# Computed minimum direct gaps for a set of crystals that contain oxygen

Calculations with PBE in FLEUR gave the minimum direct gaps of the 8 crystals that contain oxygen shown below. The crystal structures were relaxed beforehand with r2SCAN. Unlike the other columns, the mean atomic mass requires no calculation, only the formula.

```
crystal    structure  minimum direct gap (eV)  mean atomic mass (u)
NaSn2BiO6       P4mm                     2.00                 56.54
In2O3           Pbcn                     0.99                 55.53
LaYO3           P3m1                     4.43                 55.16
NaLaO2          R-3m                     4.46                 48.47
AlIn3O6          R-3                     1.78                 46.74
SnSiO4        Pmn2_1                     2.12                 35.13
SrTiAl2O6      I-42m                     1.66                 28.54
CaTiAl2O6        R32                     2.22                 23.79
```

No crystal in the table exceeds the minimum direct gap of NaLaO2, which is 4.46 eV. None falls below that of In2O3, which is 0.99 eV. Sorting by mean atomic mass gives no consistent order in minimum direct gap. In2O3 and LaYO3 have nearly the same mean atomic mass, 55.53 u and 55.16 u, but clearly different minimum direct gaps, 0.99 eV and 4.43 eV.